# Crystals of four elements: density, mean nearest-neighbour distance and formation energy

Using Quantum ESPRESSO and PBE+D3(BJ), the density, mean nearest-neighbour distance and formation energy were calculated for 11 crystals of four elements. The results are tabulated below. Of the quantities listed, the mean atomic mass is the one determined by the formula and not by the calculations.

<table>
<tr><th>crystal</th><th>density (g/cm³)</th><th>mean atomic mass (u)</th><th>mean nearest-neighbour distance (Å)</th><th>formation energy (eV/atom)</th></tr>
<tr><td>Al2SnPbO6 (P-3m1)</td><td>6.4</td><td>48</td><td>1.9426</td><td>−1.98</td></tr>
<tr><td>ZnIn2SiO6 (P-6m2)</td><td>5.9</td><td>42</td><td>1.9073</td><td>−1.71</td></tr>
<tr><td>LiBiSCl2 (Cmcm)</td><td>5.0</td><td>64</td><td>2.5335</td><td>−1.23</td></tr>
<tr><td>MgZnI2Br2 (Pmm2)</td><td>4.2</td><td>84</td><td>2.5554</td><td>−1.19</td></tr>
<tr><td>AlAuSeO (R3m)</td><td>8.0</td><td>80</td><td>2.3019</td><td>−1.06</td></tr>
<tr><td>In2B4AsN5 (P3m1)</td><td>5.0</td><td>35</td><td>1.7803</td><td>−0.24</td></tr>
<tr><td>BiSb3Te3Se3 (R3m)</td><td>6.8</td><td>119</td><td>2.9474</td><td>−0.23</td></tr>
<tr><td>CuAuICl (Pmm2)</td><td>6.8</td><td>106</td><td>2.4885</td><td>−0.10</td></tr>
<tr><td>Au2Hg6SO3 (Pmm2)</td><td>11.3</td><td>140</td><td>2.2468</td><td>−0.02</td></tr>
<tr><td>Au2Hg6S3O (Pmm2)</td><td>10.4</td><td>142</td><td>2.3983</td><td>−0.01</td></tr>
<tr><td>Cu4C2N3F3 (P-62m)</td><td>4.0</td><td>31</td><td>1.5760</td><td>0.36</td></tr>
</table>

Crystals with a larger mean nearest-neighbour distance tend to have a higher mean atomic mass as well, although the trend is not without exceptions. LiBiSCl2 and Au2Hg6SO3 run counter to this tendency. LiBiSCl2 has the larger mean nearest-neighbour distance of the two, 2.5335 Å against 2.2468 Å, but a lower mean atomic mass, 64 u against 140 u. A second departure is seen for MgZnI2Br2 relative to Au2Hg6S3O: the mean nearest-neighbour distance of MgZnI2Br2 is larger, 2.5554 Å versus 2.3983 Å, whereas its mean atomic mass is lower, 84 u versus 142 u. The mean nearest-neighbour distance is largest for BiSb3Te3Se3 and smallest for Cu4C2N3F3, with values of 2.9474 Å and 1.5760 Å respectively.